## The substitution energy, distance to the site's neighbours and change in volume per atom of bromine-doped crystals that contain sulfur

In the table, 10 bromine-doped crystals that contain sulfur appear with their substitution energy, distance to the site's neighbours and change in volume per atom. Each value was calculated with MACE-MPA-0+D3(BJ) in MACE 0.3.16.

```
crystal    crystal structure                                                              defect  substitution energy (eV)  mean distance to neighbours (Å)  change in volume (%)
HfSn2SeS5               P3m1                                          Br-doped, cell of 36 atoms                    -0.736                           2.8608                 0.481
ZrTiS4                 P-3m1                                          Br-doped, cell of 24 atoms                    -0.356                           2.7725                 1.072
Sn2SeS3                 P3m1                                          Br-doped, cell of 24 atoms                    -0.242                           2.8958                 3.063
As2S3                 P2_1/c                                          Br-doped, cell of 40 atoms                    -0.230                           2.7675                 1.027
HfS2               CdI2 type  Br-doped, −3% biaxial strain in the (0001) plane, cell of 27 atoms                    -0.159                           2.7491                 1.896
SnS2                  P6_3mc                                          Br-doped, cell of 24 atoms                    -0.156                           2.8597                 3.089
ZnHgS2                    Cm                                          Br-doped, cell of 36 atoms                    -0.116                           2.8013                 1.758
PtSn2S6                 C2/m                                          Br-doped, cell of 27 atoms                    -0.072                           2.7681                 2.198
SiSeS                   Pban                                          Br-doped, cell of 48 atoms                     0.145                           2.4229                -1.527
WMoSe3S                 P3m1                                          Br-doped, cell of 24 atoms                     0.456                           2.6288                 1.796
```

As a rule, though not without exceptions, the crystals with the larger distance to the site's neighbours were those with the lower substitution energy. For Br-doped ZnHgS2 compared with Br-doped As2S3, the tendency was reversed. The distance to the site's neighbours was 2.8013 Å against 2.7675 Å, while the substitution energy was -0.116 eV against -0.230 eV, so Br-doped ZnHgS2 had the larger distance to the site's neighbours and still the higher substitution energy. We treated the defects as neutral and referred their energies to the pure elements as the source and sink of atoms.